Listed below are 9 point defects in crystals that contain silicon together with their maximum atomic spin moment and gap between filled and empty levels. The values come from r2SCAN+D3(BJ)-ATM calculations performed in the unnamed code. The geometries were taken from an earlier relaxation performed with r2SCAN.

| crystal | crystal structure | defect | max. spin moment of an atom (μB) | gap between filled and empty levels (eV) |
|---|---|---|---|---|
| Th2SiGeO8 | I-4m2 | In-doped, cell of 48 atoms | 0.05 | 0.00 |
| SiGe5N8 | I-4 | N vacancy (next to 2 Ge and 1 Si), cell of 27 atoms | 0.10 | 0.33 |
| TiSiC2 | P3m1 | P-doped, cell of 48 atoms | 0.11 | 0.36 |
| YScSi2O7 | C2 | Sb-doped, cell of 33 atoms | 0.22 | 1.18 |
| SiGeO4 | C2 | 12.5% Al | 0.23 | 0.11 |
| MgSiP2 | I-42d | Ge-doped, cell of 40 atoms | 0.25 | 0.70 |
| ZnAg2SiTe4 | I-4 | I-doped, cell of 40 atoms | 0.29 | 0.40 |
| SiGe3O8 | P2/m | Ge vacancy (site 2 of 2), cell of 47 atoms | 0.66 | 0.23 |
| Si2Ge3SnN8 | Pm | Ge vacancy (site 3 of 3), cell of 27 atoms | 0.70 | 0.00 |

The 5 crystals that contain germanium have a mean gap between filled and empty levels of 0.13 eV, compared with 0.66 eV for the others. Comparing the maximum atomic spin moment with the gap between filled and empty levels across the table reveals no consistent pattern.